**Crystals of space group Imma: shear modulus, longitudinal speed of sound and Poisson's ratio**

Given: the shear modulus, longitudinal speed of sound and Poisson's ratio of 10 crystals of space group Imma, as calculated with PBEsol in VASP.

```
crystal   shear modulus (GPa)  longitudinal speed of sound (km/s)  Poisson's ratio
ScAlO3                     90                               8.798             0.31
MgZnGeO4                   84                               7.437             0.30
Y2HfTiO7                  102                               7.139             0.27
MgGaInO4                   67                               6.630             0.31
Ca3SiS                     17                               5.447             0.32
SrPbO3                     45                               4.807             0.33
BaPbO3                     40                               4.481             0.34
TiSnS4                     26                               4.454             0.25
HfSnS4                     26                               3.814             0.24
Li2HSeCl                    4                               2.950             0.39
```

- At 8.798 km/s, the longitudinal speed of sound of ScAlO3 is the highest. At 2.950 km/s, that of Li2HSeCl is the lowest.
- Crystals with a higher shear modulus mostly have a higher longitudinal speed of sound.
- Compare BaPbO3 and Ca3SiS: BaPbO3 has the higher shear modulus (40 GPa, 17 GPa), but the lower longitudinal speed of sound (4.481 km/s, 5.447 km/s).